A table of formation energy and volume per atom for crystals that contain indium

We used the unnamed code with r2SCAN to calculate the formation energy and volume per atom of 9 crystals that contain indium. The table shows what came out. Unlike the other columns, the mean atomic mass is taken from the formula and not from the calculations.

| crystal | formation energy (eV/atom) | volume per atom (Å³) | mean atomic mass (u) |
|---|---|---|---|
| ScGaInN3 (C2/c) | -0.695 | 11.22 | 45 |
| InP2BrO4 (P4/mmm) | -1.007 | 13.09 | 40 |
| Na5In3O4 (P2) | -1.138 | 18.58 | 44 |
| Ga3In2As3N2 (C2) | -0.281 | 19.28 | 69 |
| InAuPtSn (P3m1) | -0.422 | 21.35 | 156 |
| AlIn (Pm) | 0.171 | 21.51 | 71 |
| AlGaInAs3 (Imm2) | -0.478 | 24.60 | 73 |
| Al2Ga6In4Sb9As3 (Cm) | -0.276 | 29.30 | 94 |
| AlGa2InSb4 (Pmm2) | -0.231 | 30.50 | 96 |

Of all the crystals in the table, AlIn has the highest formation energy (0.171 eV/atom) and Na5In3O4 the lowest (-1.138 eV/atom). Crystals with a higher formation energy mostly also have a larger volume per atom. This does not hold for ScGaInN3 and Na5In3O4, though: the formation energy of ScGaInN3 is higher (-0.695 eV/atom compared with -1.138 eV/atom), yet its volume per atom is smaller than that of Na5In3O4 (11.22 Å³ compared with 18.58 Å³).